Calculated ionisation energy, electron affinity and band gap for films with (11-20) faces

The table below covers 11 films with (11-20) faces. Its columns give the ionisation energy, electron affinity and band gap. None of these values was measured. They come from HSE06@PBE calculations in GPAW 26.7.0. We did not relax the structures with the same method. That step was done with r2SCAN.

| crystal | crystal structure | film | ionisation energy (eV) | electron affinity (eV) | band gap (eV) |
|---|---|---|---|---|---|
| AgHF2(11-20) | R-3m | 7.4 Å | 7.7 | 3.789 | 3.95 |
| Mg4Se3S(11-20) | P-6m2 | 8.9 Å | 6.1 | 2.894 | 3.16 |
| Mg3HgSe2S2(11-20) | P3m1 | 6.2 Å | 6.5 | 3.526 | 3.00 |
| ZnHgS2(11-20) | R3m | 4.0 Å | 6.6 | 3.747 | 2.87 |
| CsLiS(11-20) | P6_3/mmc | 6.4 Å | 4.3 | 1.565 | 2.76 |
| CdS(11-20) | wurtzite | 8.3 Å | 6.8 | 4.040 | 2.75 |
| AlP(11-20) | wurtzite | 15.4 Å | 6.1 | 3.481 | 2.65 |
| MgCd2Te2Se(11-20) | P3m1 | 6.7 Å | 5.9 | 3.427 | 2.51 |
| CdPbSeS(11-20) | R3m | 4.0 Å | 5.7 | 3.148 | 2.50 |
| AlSb(11-20) | wurtzite | 10.9 Å | 5.3 | 3.598 | 1.69 |
| K2PtC2(11-20) | P-3m1 | 5.2 Å | 2.0 | 0.619 | 1.41 |

The largest electron affinity belongs to CdS(11-20) (4.040 eV). The smallest electron affinity belongs to K2PtC2(11-20) (0.619 eV). Crystals with a larger electron affinity tend to have a higher ionisation energy as well. Compare AlSb(11-20) with Mg4Se3S(11-20). The electron affinity is 3.598 eV for AlSb(11-20) and 2.894 eV for Mg4Se3S(11-20). By the tendency, you would expect the opposite of what we find: the ionisation energy of AlSb(11-20) is lower, 5.3 eV against 6.1 eV.